# Calculated defect formation energy, outward shift of the neighbours and maximum shift of a host atom for germanium vacancies

We calculated the defect formation energy, outward shift of the neighbours and maximum shift of a host atom of 8 germanium vacancies with SevenNet-l3i5 in SevenNet 0.13.0, and the table collects the results.

| crystal | crystal structure | defect | defect formation energy (eV) | mean outward shift of neighbours (Å) | max. shift of a host atom (Å) |
|---|---|---|---|---|---|
| SiGe7 | Amm2 | Ge vacancy (site 2 of 5), cell of 31 atoms | 1.825 | −0.36 | 0.40 |
| SiGe2 | Imm2 | Ge vacancy (next to 1 Ge and 3 Si), cell of 29 atoms | 2.273 | −0.34 | 0.39 |
| W2MoSi4Ge2 | Fmm2 | Ge vacancy, cell of 26 atoms | 0.382 | −0.04 | 0.38 |
| Si3Ge2 | R-3m | Ge vacancy (site 2 of 2), cell of 29 atoms | 2.466 | −0.33 | 0.36 |
| TiGeO4 | Cmmm | Ge vacancy, cell of 23 atoms | 10.253 | 0.19 | 0.36 |
| CoGe | P2_13 | Ge vacancy, cell of 31 atoms | 0.763 | −0.03 | 0.18 |
| SiGe5N8 | I-4 | Ge vacancy (site 1 of 2), cell of 27 atoms | 8.141 | 0.06 | 0.12 |
| Si2GeN4 | Cc | Ge vacancy, cell of 27 atoms | 7.806 | 0.06 | 0.12 |

The largest outward shift of the neighbours belongs to the Ge vacancy in TiGeO4, at 0.19 Å. The smallest belongs to the Ge vacancy in SiGe7, at −0.36 Å. Comparing any two crystals, the one with the larger outward shift of the neighbours usually has the smaller maximum shift of a host atom. For the Ge vacancy in TiGeO4 and the Ge vacancy in CoGe, the outward shift of the neighbours is 0.19 Å and −0.03 Å, and the maximum shift of a host atom is 0.36 Å and 0.18 Å. Here the crystal with the larger outward shift of the neighbours has the larger maximum shift of a host atom, against the tendency. Only neutral defects appear, and their energies are taken relative to the pure elements.